We calculated the Young's modulus, lattice parameter b and lattice parameter c of 9 crystals of space group P-1 that contain germanium. The method was SevenNet-0, and the program was SevenNet 0.13.0. The results fill the table below.

| crystal | Young's modulus (GPa) | b (Å) | c (Å) |
|---|---|---|---|
| Ba2Si3Ge | 36.6 | 6.7028 | 7.73 |
| BaGe2O5 | 108.3 | 5.7651 | 7.14 |
| SrGe2O5 | 115.7 | 5.7025 | 7.02 |
| ZnGe2O5 | 128.0 | 5.5018 | 7.05 |
| HfSiGePbO8 | 233.5 | 5.5684 | 5.59 |
| Hf2SiGeO8 | 271.5 | 5.4332 | 5.45 |
| SiGe2SnO8 | 299.1 | 5.3592 | 5.35 |
| Si2GeSnO8 | 327.5 | 5.2562 | 5.24 |
| HfSi2GeO8 | 330.6 | 5.2558 | 5.26 |

HfSi2GeO8 has the highest Young's modulus in the table, at 330.6 GPa. Ba2Si3Ge has the lowest, at 36.6 GPa. The lattice parameter b and the Young's modulus tend to move in opposite directions. Where the lattice parameter b is larger, the Young's modulus is usually lower. The tendency does not hold for HfSiGePbO8 and ZnGe2O5. With 5.5684 Å against 5.5018 Å, HfSiGePbO8 has the larger lattice parameter b, but with 233.5 GPa against 128.0 GPa, its Young's modulus is higher. The 6 crystals that contain silicon have a mean Young's modulus of 249.8 GPa. The others average 117.3 GPa.